Table of minimum direct gap, electron affinity and ionisation energy for films with (110) faces

All entries in the table come from HSE03 calculations in VASP 6.6.1 and give the minimum direct gap, electron affinity and ionisation energy of 11 films with (110) faces. Before the property calculations, each structure was relaxed with PBE.

\begin{tabular}{lrrrrr}
\hline
crystal & crystal structure & film & minimum direct gap (eV) & electron affinity (eV) & ionisation energy (eV) \\
\hline
InSb(110) & zinc blende & 18.8 Å & 0.64 & 4.130 & 4.769 \\
GaSb(110) & zinc blende & 6.6 Å & 0.93 & 4.335 & 4.872 \\
Li3As(110) & Fm-3m & 15.2 Å & 1.59 & 2.679 & 4.267 \\
ZnGeP2(110) & I-42d & 3.9 Å & 1.87 & 4.235 & 6.079 \\
CdBiS2Br(110) & C2/m & 7.8 Å & 2.71 & 4.063 & 6.729 \\
MgO(110) & rock salt & 10.5 Å & 3.16 & 2.420 & 5.579 \\
AlN(110) & zinc blende & 7.8 Å & 3.64 & 2.942 & 6.173 \\
Rb2KScH6(110) & Fm-3m & 13.0 Å & 3.80 & 1.509 & 5.230 \\
BN(110) & zinc blende & 5.1 Å & 4.52 & 3.533 & 7.259 \\
RbKIBr(110) & P4/mmm & 7.1 Å & 4.83 & 1.591 & 6.421 \\
CsRbClF(110) & P4mm & 12.6 Å & 5.64 & 1.053 & 6.690 \\
\hline
\end{tabular}

A larger minimum direct gap mostly goes with a smaller electron affinity, though not in every case. The trend does not hold for BN(110) and MgO(110), among others: BN(110) has the larger minimum direct gap of the two (4.52 eV against 3.16 eV) but a larger electron affinity (3.533 eV against 2.420 eV). A mean minimum direct gap of 4.76 eV holds for the 3 crystals that contain rubidium, compared with 2.38 eV for the remaining ones. Values of minimum direct gap range from 0.64 eV for InSb(110) to 5.64 eV for CsRbClF(110).